For 14 crystals of space group R-3, the density and mean nearest-neighbour distance were calculated with PET-OMat-S using UPET, and the results are collected in the following table. The column for mean atomic mass comes from the chemical formula alone and not from the calculations.

| crystal | mean atomic mass (u) | density (g/cm³) | mean nearest-neighbour distance (Å) |
|---|---|---|---|
| ZnFeC2O6 | 24 | 4.009 | 1.47 |
| CsAlC2O6 | 28 | 3.431 | 1.54 |
| BaTiB2O6 | 30 | 4.020 | 1.58 |
| VTlO3 | 61 | 4.035 | 1.82 |
| Li8PbO6 | 24 | 4.170 | 1.95 |
| LiNbO3 | 30 | 4.225 | 1.96 |
| Mn3WO6 | 44 | 5.877 | 2.01 |
| ZnWF6 | 45 | 5.071 | 2.03 |
| CaSnO3 | 41 | 4.954 | 2.13 |
| Mn3RuS8 | 44 | 5.173 | 2.27 |
| LuMo6S8 | 67 | 6.227 | 2.44 |
| Li2NbBiS6 | 51 | 3.920 | 2.47 |
| Cr2Se3 | 68 | 5.486 | 2.53 |
| FeCu5Sn6 | 90 | 7.880 | 2.58 |

The mean atomic mass and the mean nearest-neighbour distance tend to rise together: most crystals with a higher mean atomic mass also have a larger mean nearest-neighbour distance. Not every pair follows this rule. With 61 u against 41 u, VTlO3 has a higher mean atomic mass than CaSnO3, but its mean nearest-neighbour distance is smaller: 1.82 Å compared with 2.13 Å. In this set, FeCu5Sn6 stands at the top in mean nearest-neighbour distance, with 2.58 Å, and ZnFeC2O6 at the bottom, with 1.47 Å.